## Values of density of states near the Fermi level and work function in films that contain silicon

This table covers 9 films that contain silicon. Their density of states near the Fermi level and work function were obtained from calculations with optB88-vdW in VASP. Before these calculations, the structures had been relaxed using PBEsol.

```
crystal,crystal structure,film,DOS within 0.2 eV of the Fermi level (states/eV per atom),work function (eV)
BaSi2(11-20),P6/mmm,10.2 Å,0.32,3.267
HfNiSi2(100),Pmn2_1,7.7 Å,0.38,4.340
TaSiGe(0001),P3_212,11.1 Å,0.68,4.479
W3Si5Ge(010),Fmm2,20.5 Å,0.37,4.555
PtSi(010),Pnma,7.2 Å,0.38,5.116
LaRu3SiSb(11-20),P-6m2,11.5 Å,0.83,4.271
Co3Si(0001),P6_3/mmc,7.8 Å,1.56,5.136
TiSi2(100),Fddd,6.0 Å,0.72,4.206
Rh3Si2(0001),P-3m1,5.0 Å,0.58,4.773
```

Knowing the work function of one of these crystals gives little indication of its density of states near the Fermi level. PtSi(010) and Co3Si(0001) have nearly the same work function (5.116 eV and 5.136 eV) but clearly different values of the density of states near the Fermi level, at 0.38 states/eV per atom and 1.56 states/eV per atom. Among the crystals listed, Co3Si(0001) has the largest work function, at 5.136 eV, and BaSi2(11-20) the smallest work function, at 3.267 eV.